Listed below are the maximum atomic spin moment, surface energy and mean nearest-neighbour distance of 14 films with (11-20) faces, as calculated with PBEsol in VASP.

| crystal | crystal structure | film | max. spin moment of an atom (μB) | surface energy (J/m²) | mean nearest-neighbour distance (Å) |
|---|---|---|---|---|---|
| MnAlPt(11-20) | P6_3/mmc | 6.4 Å | 3.566 | 1.88 | 2.53 |
| MnSb(11-20) | NiAs type | 6.0 Å | 3.429 | 1.23 | 2.66 |
| CrSe(11-20) | NiAs type | 7.4 Å | 3.256 | 0.73 | 2.49 |
| CrFeTe2(11-20) | P-3m1 | 6.0 Å | 3.143 | 0.95 | 2.53 |
| CrAgTeSe(11-20) | R3m | 8.6 Å | 3.082 | 0.15 | 2.47 |
| FeNi(11-20) | WC type | 7.4 Å | 2.916 | 2.62 | 2.41 |
| CrAgS2(11-20) | R3m | 6.9 Å | 2.899 | 0.73 | 2.31 |
| CoRh(11-20) | WC type | 7.8 Å | 2.000 | 2.75 | 2.45 |
| CoNiPt(11-20) | P3m1 | 5.2 Å | 1.993 | 2.37 | 2.38 |
| CoCuPt(11-20) | P3m1 | 4.0 Å | 1.966 | 2.24 | 2.42 |
| ZnCo(11-20) | WC type | 3.8 Å | 1.629 | 1.86 | 2.36 |
| AlCoNi(11-20) | P3m1 | 5.2 Å | 1.508 | 2.01 | 2.36 |
| Co3Ge2(11-20) | P-6m2 | 5.8 Å | 1.052 | 1.73 | 2.35 |
| Ni(11-20) | hcp | 7.3 Å | 0.764 | 2.62 | 2.35 |

The maximum atomic spin moment is largest for MnAlPt(11-20) (3.566 μB) and smallest for Ni(11-20) (0.764 μB). On the whole, a larger mean nearest-neighbour distance tends to come with a larger maximum atomic spin moment. An exception: ZnCo(11-20) has a mean nearest-neighbour distance of 2.36 Å and CrAgS2(11-20) one of 2.31 Å, so the mean nearest-neighbour distance of ZnCo(11-20) is larger. Even so, the maximum atomic spin moment of ZnCo(11-20) (1.629 μB) is smaller than that of CrAgS2(11-20) (2.899 μB). If you take only the 6 crystals that contain cobalt, the mean maximum atomic spin moment is 1.691 μB, compared with 2.882 μB for the rest.